Below are 10 crystals that contain selenium with their band gaps. The values come from calculations with HSE06, run in VASP 6.6.1. The crystal structures were relaxed beforehand with a different method, r2SCAN. The column for mean atomic mass follows directly from each formula.

| crystal | structure | mean atomic mass (u) | band gap (eV) |
|---|---|---|---|
| Cu2HgPbSeS3 | P1 | 88.75 | 0.000 |
| VSe | WC type | 64.96 | 0.000 |
| MgSn2Pb3Se6 | P3m1 | 113.10 | 0.327 |
| ZrZnCu2Se4 | Aem2 | 74.95 | 0.512 |
| Pb2SeS | P4/nmm | 131.36 | 0.841 |
| BiPSe4 | Cmcm | 92.64 | 1.167 |
| PbSe | P6_3/mmc | 143.09 | 1.761 |
| Zn4TeSe2S | P1 | 72.39 | 1.865 |
| K5NaSe3 | P-62m | 50.60 | 2.000 |
| TaCu3Se2S2 | Cmm2 | 74.21 | 2.620 |

In this table, the band gap does not follow the mean atomic mass in any clear way. Compare ZrZnCu2Se4 (mean atomic mass 74.95 u) with TaCu3Se2S2 (mean atomic mass 74.21 u). The mean atomic mass is nearly the same. The band gap is not: 0.512 eV against 2.620 eV.